The table lists the defect formation energy, outward shift of the neighbours and maximum shift of a host atom of 12 point defects in crystals that contain nitrogen. All values were calculated with PBEsol in Quantum ESPRESSO 7.5.

| crystal | crystal structure | defect | defect formation energy (eV) | mean outward shift of neighbours (Å) | max. shift of a host atom (Å) |
|---|---|---|---|---|---|
| Ge3Sn3N8 | Pm | Sn vacancy (site 1 of 3), cell of 27 atoms | 8.3 | 0.053 | 0.36 |
| Ti2W3CN4 | P3m1 | Ti vacancy (site 1 of 2), cell of 39 atoms | 3.0 | 0.086 | 0.22 |
| YSc2In2N5 | R-3m | Sc vacancy, cell of 29 atoms | 9.4 | 0.169 | 0.18 |
| ScAlN2 | P3m1 | Sc-on-Al antisite, cell of 36 atoms | -1.1 | 0.129 | 0.17 |
| Zr6CN5 | P-3m1 | Zr vacancy (site 2 of 3), cell of 35 atoms | 3.9 | 0.109 | 0.12 |
| Hf2TiN3 | P-3m1 | N vacancy (next to 3 Hf and 3 Ti), cell of 23 atoms | 3.3 | 0.052 | 0.08 |
| SiGe5N8 | F-43m | N vacancy (next to 3 Ge and 1 Si), cell of 27 atoms | 3.4 | 0.019 | 0.07 |
| Ti2CN | R-3m | N vacancy, cell of 31 atoms | 2.9 | 0.063 | 0.07 |
| Y2Sc3N5 | C2/m | Y-on-Sc antisite (site 2 of 2), cell of 30 atoms | 0.5 | 0.066 | 0.07 |
| Hf4N3 | R3m | N vacancy (site 1 of 3), cell of 27 atoms | 0.0 | 0.027 | 0.06 |
| ZrTaNb2N4 | P-6m2 | Zr-on-Nb antisite, cell of 32 atoms | -1.1 | 0.037 | 0.04 |
| AlGaPN | Pmm2 | Ga-on-Al antisite, cell of 32 atoms | 1.0 | 0.038 | 0.04 |

Among these crystals, the outward shift of the neighbours of the Sc vacancy in YSc2In2N5 is largest, at 0.169 Å. The outward shift of the neighbours of the N vacancy in SiGe5N8 is smallest, at 0.019 Å. In most cases, the maximum shift of a host atom is larger where the outward shift of the neighbours is larger. This is a tendency, not a rule. Compare the Zr vacancy in Zr6CN5 and the Sn vacancy in Ge3Sn3N8. The Zr vacancy in Zr6CN5 has the larger outward shift of the neighbours, 0.109 Å against 0.053 Å. But its maximum shift of a host atom is smaller, 0.12 Å against 0.36 Å. Of the crystals listed, 3 contain scandium. On average their outward shift of the neighbours is 0.121 Å. The other crystals average 0.054 Å. The Sn vacancy in Ge3Sn3N8 and the N vacancy in Hf2TiN3 are close in outward shift of the neighbours, with 0.053 Å and 0.052 Å. Still, their values of maximum shift of a host atom are far apart, 0.36 Å and 0.08 Å. Defect energies refer to neutral defects. Any atom added or removed comes from or goes to its pure element.